The table below lists the electron affinity, ionisation energy and band gap of 17 films with (111) faces, all calculated with HSE06@PBE in GPAW 26.7.0. Note for reference: the atomic positions and cells were relaxed with PBE before these calculations were run.

```
crystal        crystal structure                               film  electron affinity (eV)  ionisation energy (eV)  band gap (eV)
Mg2Ge(111)          antifluorite                              3.7 Å                    2.68                    3.78          1.098
Cs2SnI6(111)               Fm-3m                             20.9 Å                    5.23                    6.34          1.113
Si(111)                  diamond                   18.9 Å, H-capped                    3.61                    5.05          1.437
Si4Cl(111)                     –  13 Å, H-capped, Cl at the surface                    4.58                    6.11          1.527
SrH2(111)               fluorite                             13.5 Å                    2.34                    4.68          2.339
RbNaS(111)                     –             9 Å, Na at the surface                    2.35                    4.87          2.523
Rb2S(111)                      –             9 Å, Rb at the surface                    1.04                    3.62          2.580
Cs2PbCl6(111)              Fm-3m                             12.5 Å                    5.31                    8.00          2.693
C(111)                   diamond                   18.6 Å, H-capped                    0.71                    3.97          3.256
K2PtCl6(111)               Fm-3m                             17.3 Å                    4.55                    7.83          3.281
Tl2SnCl6(111)              Fm-3m                              5.9 Å                    4.30                    8.22          3.914
Cs2SnCl6(111)              Fm-3m                             18.6 Å                    3.84                    7.88          4.035
Li2O(111)           antifluorite                             10.7 Å                    0.90                    5.22          4.315
CdF2(111)                      –             10 Å, F at the surface                    4.85                    9.97          5.120
PbF2(111)               fluorite                             10.4 Å                    2.26                    7.90          5.636
BaF2(111)               fluorite                             10.8 Å                    0.96                    9.00          8.039
CaF2(111)               fluorite                             15.9 Å                    1.17                    9.86          8.695
```

The band gap ranges from 1.098 eV for Mg2Ge(111) up to 8.695 eV for CaF2(111). The ionisation energy and the band gap tend to rise together: a higher ionisation energy mostly goes with a larger band gap. One case running against this is Cs2SnI6(111), whose ionisation energy (6.34 eV) exceeds that of C(111) (3.97 eV) while its band gap (1.113 eV) is smaller than that of C(111) (3.256 eV). A further exception is Cs2PbCl6(111), which has a higher ionisation energy than Li2O(111) (8.00 eV compared with 5.22 eV) but a smaller band gap (2.693 eV compared with 4.315 eV). Averaged over the 4 crystals that contain fluorine, the band gap is 6.873 eV. For the remaining crystals it is 2.624 eV.